### Computed band gap and formation energy for crystals of space group Pbam that contain oxygen

Here I report calculated band gap and formation energy for 8 crystals of space group Pbam that contain oxygen. All values come from r2SCAN calculations carried out in VASP.

| crystal | band gap (eV) | formation energy (eV/atom) |
|---|---|---|
| Mg2SiO4 | 5.53 | -2.9616 |
| Ta2O5 | 3.47 | -2.9981 |
| Ca2SnO4 | 3.46 | -2.7603 |
| Ca2GeO4 | 3.39 | -2.7080 |
| Ca2PbO4 | 1.91 | -2.3957 |
| Ca2Co2O5 | 0.00 | -2.1127 |
| Ca2Ir2O5 | 0.00 | -1.7614 |
| Ca2Mn2O5 | 0.00 | -2.6556 |

As a rule, though not without exceptions, the crystals with a higher formation energy are those whose band gap is smaller. An exception: Mg2SiO4 has a higher formation energy than Ta2O5 (-2.9616 eV/atom against -2.9981 eV/atom), yet its band gap of 5.53 eV is larger than the 3.47 eV of Ta2O5.

In terms of formation energy, Ca2Ir2O5 (-1.7614 eV/atom) and Ta2O5 (-2.9981 eV/atom) mark the two ends of the set. Along the series Ca2GeO4 -2.7080 eV/atom, Ca2SnO4 -2.7603 eV/atom, Ca2PbO4 -2.3957 eV/atom, the formation energy does not change in one direction throughout.